The table covers 8 crystals with the hcp structure. Each row gives lattice parameter a, maximum zone-centre phonon frequency without LO shift and minimum optical phonon frequency as calculated with PBE+rVV10L, using VASP.

| crystal | a (Å) | max. phonon at Γ, no LO shift (cm⁻¹) | min. optical phonon at Γ (cm⁻¹) |
|---|---|---|---|
| Ru | 2.709 | 258.49 | 197.10 |
| Os | 2.748 | 215.54 | 163.17 |
| Re | 2.769 | 114.17 | 76.09 |
| Al | 2.826 | 296.15 | 132.71 |
| Ge | 3.027 | 126.25 | 19.34 |
| Mg | 3.194 | 253.93 | 127.71 |
| Sn | 3.384 | 104.01 | 29.05 |
| Pb | 3.506 | 72.33 | 27.30 |

Of all the crystals here, Pb comes out with the largest lattice parameter a (3.506 Å), while Ru has the smallest (2.709 Å). On the whole, the lattice parameter a falls as the minimum optical phonon frequency rises: where the minimum optical phonon frequency is higher, the lattice parameter a tends to be smaller. Against this tendency, Sn has a higher minimum optical phonon frequency than Ge (29.05 cm⁻¹ against 19.34 cm⁻¹) and yet a larger lattice parameter a (3.384 Å against 3.027 Å).